**Survey of formation energy, density and mean nearest-neighbour distance across crystals that contain tantalum**

The formation energy, density and mean nearest-neighbour distance tabulated here were calculated for 17 crystals that contain tantalum. The calculations used r2SCAN and were run in VASP 6.6.1. Of the quantities tabulated, only the mean atomic mass is obtained from the formula rather than calculated.

```
crystal      structure  formation energy (eV/atom)  mean atomic mass (u)  density (g/cm³)  mean nearest-neighbour distance (Å)
TiTaNb2O8         Pmmm                      -2.960                    45            6.496                                 2.00
LaY5Ta2O14        C2/m                      -3.759                    53            6.588                                 2.09
CaTaNO2           P4mm                      -2.610                    53            6.606                                 2.02
TiTaSi2         P4/mmm                      -0.276                    71            7.083                                 2.55
TaNb5P6             Cm                      -1.087                    69            7.233                                 2.54
LaScTa2O8           P2                      -3.486                    56            7.256                                 1.98
ZrTaCo4Si4        Cmmm                      -0.599                    62            8.015                                 2.33
Ta2Mo2Si7Ge       P4mm                      -0.363                    69            8.055                                 2.62
TiTa2MoSi4        Pmm2                      -0.288                    77            8.364                                 2.59
TaPO            P2_1/c                      -1.529                    76            8.753                                 2.15
Ta3Nb5C8          P3m1                      -0.272                    69            9.893                                 2.27
ZrTaN             P31m                      -1.226                    95           10.916                                 2.20
Ta2NbVN4          Amm2                      -1.336                    70           11.295                                 2.17
Ta3Nb2VN3           Cm                      -1.042                    91           11.727                                 2.10
Ti2Ta4WC7           Cm                      -0.736                    78           11.961                                 2.17
Ta2RuN3            P-6                      -0.539                    84           12.330                                 2.05
Ta7Co6            R-3m                      -0.155                   125           14.700                                 2.54
```

On balance, a higher formation energy goes with a larger mean nearest-neighbour distance in this set. Ta2RuN3 and ZrTaN illustrate an exception: the formation energy of Ta2RuN3 (-0.539 eV/atom) is higher than that of ZrTaN (-1.226 eV/atom), but the mean nearest-neighbour distance of Ta2RuN3 (2.05 Å) is smaller than that of ZrTaN (2.20 Å).